For this screening we calculated the lattice parameter a and band gap of 8 crystals of space group P-3m1 that contain nitrogen using revTPSS as implemented in VASP, and the results are collected in the table.

```
crystal	a (Å)	band gap (eV)
VMoN2	2.80	0.00
Sc2InN3	3.25	1.04
Zr2NbCN2	3.23	0.00
YInN2	3.40	0.82
Sc2AlN3	3.10	0.35
Sc2GaN3	3.15	0.77
TaNbN2	2.91	0.00
AlMoN2	2.84	0.00
```

Moving down a group changes the band gap in a steady upward way here: Sc2AlN3 0.35 eV, Sc2GaN3 0.77 eV, Sc2InN3 1.04 eV. There is a general tendency for a larger lattice parameter a to come with a larger band gap, with some exceptions. Compare Sc2AlN3 with Zr2NbCN2: the band gap is larger for Sc2AlN3 (0.35 eV against 0.00 eV), while the lattice parameter a is smaller (3.10 Å against 3.23 Å). For the 3 entries that contain scandium, the mean band gap comes to 0.72 eV, while the remaining crystals average 0.16 eV.